Calculation of band gaps for crystals that contain niobium

In the table, calculated values of the band gaps are given for 8 crystals that contain niobium. The calculations were performed with VASP at the HSE06 level. The calculations were based on structures relaxed in advance with r2SCAN+D3(BJ). The mean atomic mass is not a result of the calculations but follows directly from the chemical formula.

| crystal | structure | band gap (eV) | mean atomic mass (u) |
|---|---|---|---|
| NbAgSe2O7 | Cmcm | 2.8 | 43 |
| NbAuSe2O7 | Cmcm | 1.9 | 51 |
| Nb4TeSe4S3 | Cm | 0.0 | 76 |
| LiNbSe2O7 | Cmcm | 3.5 | 34 |
| NbIr2BiS8 | Pmn2_1 | 0.7 | 79 |
| NbCuSe2O7 | Cmcm | 1.3 | 39 |
| Nb2W2TeSe4S3 | Cm | 0.0 | 91 |
| NaNbSe2O7 | Cmcm | 3.6 | 35 |

The mean atomic mass and the band gap are found to change in opposite directions in most cases. A departure from this tendency is seen for NbAgSe2O7 and NbCuSe2O7. Although the mean atomic mass of NbAgSe2O7 (43 u) is higher than that of NbCuSe2O7 (39 u), its band gap is larger, at 2.8 eV against 1.3 eV.